**Ionisation energy and band gap, films with (010) faces that contain sulfur**

Ionisation energy and band gap of 8 films with (010) faces that contain sulfur, from PBEsol calculations in GPAW. Prior structure relaxation: PBE.

| crystal | crystal structure | film | ionisation energy (eV) | band gap (eV) |
|---|---|---|---|---|
| Zn3Te2S(010) | Cm | 12.6 Å | 5.279 | 1.4 |
| Cd3TeSeS(010) | Imm2 | 4.4 Å | 5.464 | 1.6 |
| BeCd2Se2S(010) | Imm2 | 12.3 Å | 5.521 | 1.3 |
| ZnHg2Se2S(010) | Cm | 6.3 Å | 5.616 | 1.1 |
| Zn2SeS(010) | Pmc2_1 | 20.5 Å | 5.780 | 1.5 |
| AlAgSeS(010) | Cc | 12.5 Å | 5.808 | 1.6 |
| Zn2Cd3S5(010) | Cm | 8.1 Å | 6.106 | 1.8 |
| Zn3Be3Se2S4(010) | Cm | 11.2 Å | 6.187 | 2.9 |

Ionisation energy ranges from 5.279 eV for Zn3Te2S(010) to 6.187 eV for Zn3Be3Se2S4(010). Mostly, a crystal with a larger band gap also has a higher ionisation energy. Against the trend, Zn3Te2S(010) has a larger band gap than ZnHg2Se2S(010), 1.4 eV against 1.1 eV, while its ionisation energy of 5.279 eV is lower than the 5.616 eV of ZnHg2Se2S(010).